For 11 films that contain cobalt, the surface energy and work function were computed with PBEsol in VASP, and the results appear in the table.

| crystal | crystal structure | film | surface energy (J/m²) | work function (eV) |
|---|---|---|---|---|
| CoNiSi2(110) | P4/mmm | 11.8 Å | 1.04 | 4.86 |
| CoAg2Sn2(11-20) | P-6m2 | 6.6 Å | 1.06 | 4.51 |
| ScCoSn(110) | Fmmm | 4.6 Å | 1.13 | 3.75 |
| CoGe(001) | P2_13 | 4.6 Å | 1.54 | 4.63 |
| CoAuSi2(100) | Pmn2_1 | 5.2 Å | 1.58 | 4.65 |
| CoPtSi2(100) | Pmn2_1 | 6.8 Å | 2.20 | 4.87 |
| FeCo2Ni3(100) | C2/m | 8.0 Å | 2.35 | 5.08 |
| MnFeCo2(010) | Imm2 | 4.0 Å | 2.52 | 4.62 |
| CoIr2(001) | C2/c | 4.3 Å | 2.54 | 5.41 |
| Co2W2BAs(100) | Pmn2_1 | 6.8 Å | 2.82 | 4.80 |
| FeCo8(100) | I4/mmm | 3.7 Å | 2.93 | 4.46 |

Knowing the work function of a crystal here said little about its surface energy. No crystal in the table exceeded the surface energy of FeCo8(100), which came to 2.93 J/m², and none fell below the 1.04 J/m² of CoNiSi2(110).